### Calculated maximum gap near the Fermi level and change in volume per atom of point defects in crystals that contain silicon

For 12 point defects in crystals that contain silicon, maximum gap near the Fermi level and change in volume per atom were computed at the r2SCAN+D3(BJ)-ATM level using the unnamed plane-wave code and are summarized in the table.

\begin{tabular}{lrrrr}
\hline
crystal & crystal structure & defect & max. gap near the Fermi level (eV) & change in volume (\%) \\
\hline
Ag2HgSiTe2Se2 & C2 & Li-doped, cell of 32 atoms & 0.5 & -0.6 \\
CuAgHgSiSe4 & I-4 & Cd-doped, cell of 32 atoms & 0.3 & -0.1 \\
Sr3SiO & Imma & Ge-doped, cell of 40 atoms & 0.4 & 0.1 \\
Ca3SiO & Imma & Bi-doped, cell of 40 atoms & 0.3 & 0.8 \\
SrCu2SiS4 & I-42m & Ge-doped, cell of 32 atoms & 1.4 & 0.8 \\
In2Si2O7 & Fd-3m & Ge-doped, cell of 44 atoms & 2.6 & 1.2 \\
Zn2Si2As3P & C2 & In-doped, cell of 48 atoms & 1.4 & 1.4 \\
SiC & P6\_3mc & Bi-doped, cell of 48 atoms & 2.2 & 2.7 \\
ZnCu2SiSe4 & I-4 & In-doped, cell of 32 atoms & 0.8 & 2.8 \\
ZrSiO4 & I4\_1/amd & Bi-doped, cell of 48 atoms & 2.6 & 3.7 \\
SiO2 & P4\_2/mnm & Zn-doped, cell of 24 atoms & 6.3 & 3.9 \\
Bi2SiO5 & Cmc2\_1 & Sb-doped, cell of 32 atoms & 1.8 & 5.5 \\
\hline
\end{tabular}

- Crystals with a larger change in volume per atom tend to have a larger maximum gap near the Fermi level.
- In-doped ZnCu2SiSe4 deviates from this trend: its change in volume per atom (2.8 %) exceeds that of Ge-doped In2Si2O7 (1.2 %), yet its maximum gap near the Fermi level (0.8 eV) is smaller than that of Ge-doped In2Si2O7 (2.6 eV).
- The tendency is also broken by Bi-doped Ca3SiO relative to Li-doped Ag2HgSiTe2Se2: change in volume per atom of 0.8 % against -0.6 %, but maximum gap near the Fermi level of 0.3 eV against 0.5 eV, so the maximum gap near the Fermi level of Bi-doped Ca3SiO is smaller despite its larger change in volume per atom.
- The change in volume per atom of Sb-doped Bi2SiO5, 5.5 %, is the maximum of the set. The minimum, -0.6 %, belongs to Li-doped Ag2HgSiTe2Se2.